Below are the work function and density of states near the Fermi level of 9 films with (110) faces. All values were calculated with PBE using GPAW 26.7.0.

| crystal | crystal structure | film | work function (eV) | DOS within 0.2 eV of the Fermi level (states/eV per atom) |
|---|---|---|---|---|
| SrAg2(110) | Imma | 4.1 Å | 2.982 | 0.35 |
| MgPb(110) | P4/mmm | 7.8 Å | 3.869 | 0.58 |
| ScZnAlPd(110) | F-43m | 9.0 Å | 4.048 | 0.62 |
| HfRu(110) | CsCl type | 11.5 Å | 4.344 | 0.61 |
| CdAuSb(110) | half-Heusler | 11.8 Å | 4.479 | 0.35 |
| FeNi(110) | P4/mmm | 3.6 Å | 4.640 | 1.05 |
| RuSi(110) | CsCl type | 12.5 Å | 4.899 | 0.31 |
| WMoSi4(110) | C2/m | 6.0 Å | 4.930 | 0.63 |
| IrWO5(110) | Amm2 | 6.8 Å | 6.508 | 0.36 |

There is no clear link between work function and density of states near the Fermi level among these crystals. The highest density of states near the Fermi level in the table belongs to FeNi(110) (1.05 states/eV per atom), the lowest to RuSi(110) (0.31 states/eV per atom). The work function of RuSi(110) is 4.899 eV, close to the 4.930 eV of WMoSi4(110), yet the density of states near the Fermi level is 0.31 states/eV per atom against 0.63 states/eV per atom.